## Comparing films with (101) faces by work function and surface energy

The table below lists the work function and surface energy of 10 films with (101) faces, all calculated with r2SCAN in GPAW.

| crystal | crystal structure | film | work function (eV) | surface energy (J/m²) |
|---|---|---|---|---|
| Al3Ru2(101) | I4/mmm | 9.0 Å | 3.9 | 2.7 |
| Zr2Ni(101) | I4/mcm | 10.0 Å | 3.5 | 1.9 |
| Zr2Ir(101) | I4/mcm | 4.3 Å | 3.6 | 1.8 |
| ZrH(101) | P4_2/mmc | 10.8 Å | 3.9 | 1.6 |
| BaIr2B2(101) | I4/mmm | 11.1 Å | 4.3 | 1.5 |
| BaRu2As2(101) | I4/mmm | 11.8 Å | 4.2 | 1.3 |
| Al2Cu(101) | I4/mcm | 3.8 Å | 4.6 | 1.2 |
| BaRh2As2(101) | I4/mmm | 11.5 Å | 4.0 | 0.8 |
| RhPb2(101) | I4/mcm | 6.6 Å | 4.0 | 0.6 |
| YTi2S4I(101) | P4/mmm | 12.4 Å | 4.8 | 0.3 |

On the whole, the work function and the surface energy move in opposite directions: a larger work function tends to come with a lower surface energy. The trend breaks for BaIr2B2(101) and BaRh2As2(101). BaIr2B2(101) has a work function of 4.3 eV and BaRh2As2(101) one of 4.0 eV, yet the surface energy is 1.5 J/m² for BaIr2B2(101) and 0.8 J/m² for BaRh2As2(101), so higher for BaIr2B2(101). The surface energy ranges from 0.3 J/m² for YTi2S4I(101) up to 2.7 J/m² for Al3Ru2(101).